A table of 8 crystals that contain zirconium is given below, with the mean nearest-neighbour distance and minimum optical phonon frequency of each. These quantities were computed with PBE+U, and the unnamed code was used for the calculations.

```json
[
  {"crystal": "Li2ZrWO6", "structure": "P4/m", "mean nearest-neighbour distance (Å)": 2.033, "min. optical phonon at Γ (cm⁻¹)": -260},
  {"crystal": "KLaZrTiO6", "structure": "P2/m", "mean nearest-neighbour distance (Å)": 2.139, "min. optical phonon at Γ (cm⁻¹)": -184},
  {"crystal": "ZrTi2Pb3O9", "structure": "P4/mmm", "mean nearest-neighbour distance (Å)": 2.155, "min. optical phonon at Γ (cm⁻¹)": -166},
  {"crystal": "Zr2HfSiO8", "structure": "Cmm2", "mean nearest-neighbour distance (Å)": 1.939, "min. optical phonon at Γ (cm⁻¹)": -34},
  {"crystal": "Sr2ZrNbO6", "structure": "P4/mmm", "mean nearest-neighbour distance (Å)": 2.215, "min. optical phonon at Γ (cm⁻¹)": 27},
  {"crystal": "ZrHfO4", "structure": "P-4m2", "mean nearest-neighbour distance (Å)": 2.073, "min. optical phonon at Γ (cm⁻¹)": 50},
  {"crystal": "La2ZrPbO6", "structure": "R-3", "mean nearest-neighbour distance (Å)": 2.215, "min. optical phonon at Γ (cm⁻¹)": 72},
  {"crystal": "ZrGeO4", "structure": "Cmmm", "mean nearest-neighbour distance (Å)": 1.963, "min. optical phonon at Γ (cm⁻¹)": 133}
]
```

If the minimum optical phonon frequency and the mean nearest-neighbour distance of the crystals are compared, no clear pattern is found. Imaginary phonon frequencies are reported in the table as negative values. It follows from such a value that the structure is unstable in its present form.